The table lists the surface energy and mean nearest-neighbour distance of 7 films that contain silicon, calculated with SevenNet-0 in SevenNet.

```
crystal       crystal structure    film  surface energy (J/m²)  mean nearest-neighbour distance (Å)
CrSi(11-20)            P6_3/mmc   6.2 Å                  0.313                                2.293
Th3Si2(101)              P4/mbm   5.4 Å                  1.190                                2.834
NiSi(110)                 P2_13   9.6 Å                  0.691                                2.300
HfIrSi2(100)             Pmn2_1   6.1 Å                  1.057                                2.500
VW2Si6(001)                Fmmm  13.6 Å                  1.298                                2.522
PdSi(001)                  Pnma  12.2 Å                  1.132                                2.471
TiVSi4(010)                Amm2   3.5 Å                  1.767                                2.481
```

The mean nearest-neighbour distance ranges from 2.293 Å for CrSi(11-20) to 2.834 Å for Th3Si2(101). Crystals with a larger mean nearest-neighbour distance mostly have a higher surface energy as well. An exception is Th3Si2(101), whose mean nearest-neighbour distance of 2.834 Å is larger than that of TiVSi4(010) (2.481 Å), while its surface energy, 1.190 J/m², is lower than that of TiVSi4(010), 1.767 J/m². Although HfIrSi2(100) and TiVSi4(010) are close in mean nearest-neighbour distance (2.500 Å against 2.481 Å), their surface energies are clearly apart: 1.057 J/m² for HfIrSi2(100) and 1.767 J/m² for TiVSi4(010).